The table lists the volume per atom, Young's modulus, formation energy and bulk modulus of 7 crystals of space group I4/mmm, calculated with r2SCAN in GPAW.

| crystal | volume per atom (Å³) | Young's modulus (GPa) | formation energy (eV/atom) | bulk modulus (GPa) |
|---|---|---|---|---|
| MoSi2 | 13.4 | 447.7 | −0.46 | 216.4 |
| Al2Cu | 14.3 | 80.1 | −0.09 | 111.1 |
| Li2PdH4 | 9.4 | 32.7 | −0.35 | 31.6 |
| NbGe2 | 16.2 | 296.0 | −0.26 | 153.2 |
| Al2Ru | 13.8 | 323.1 | −0.74 | 183.2 |
| WSi2 | 13.5 | 475.1 | −0.30 | 230.8 |
| TiH2 | 7.1 | 53.1 | −0.54 | 149.7 |

Crystals with a higher bulk modulus tend to have a higher Young's modulus as well. The trend does not hold everywhere. Compared with Al2Cu, TiH2 has a higher bulk modulus (149.7 GPa against 111.1 GPa), but its Young's modulus is lower (53.1 GPa against 80.1 GPa).